Crystals that contain lead: band gaps

I computed band gaps for 8 crystals that contain lead with HSEsol, using VASP. The results are in the table. I relaxed all crystal structures with r2SCAN before these calculations. I took the mean atomic mass from the formula, not from the calculations.

```
crystal,structure,band gap (eV),mean atomic mass (u)
PbTiO3,I4/m,3.45,61
PbTiO3,P4mm,2.95,61
ZrFePbBiO6,Imm2,2.40,66
TaPb2BiO6,Pmm2,2.22,90
Cs2SnPbBr6,I4/mmm,1.52,107
GePbP2,I-42d,0.20,85
Pb3BiN,Pm-3m,0.00,169
CdCu2PbTe4,I-42m,0.00,120
```

A higher mean atomic mass tends to go with a smaller band gap, though not in every case. TaPb2BiO6 and GePbP2 go against this. TaPb2BiO6 has the higher mean atomic mass (90 u against 85 u), yet its band gap is larger: 2.22 eV against 0.20 eV. Averaged over the 4 crystals that contain oxygen, the band gap is 2.75 eV. For the others it is 0.43 eV.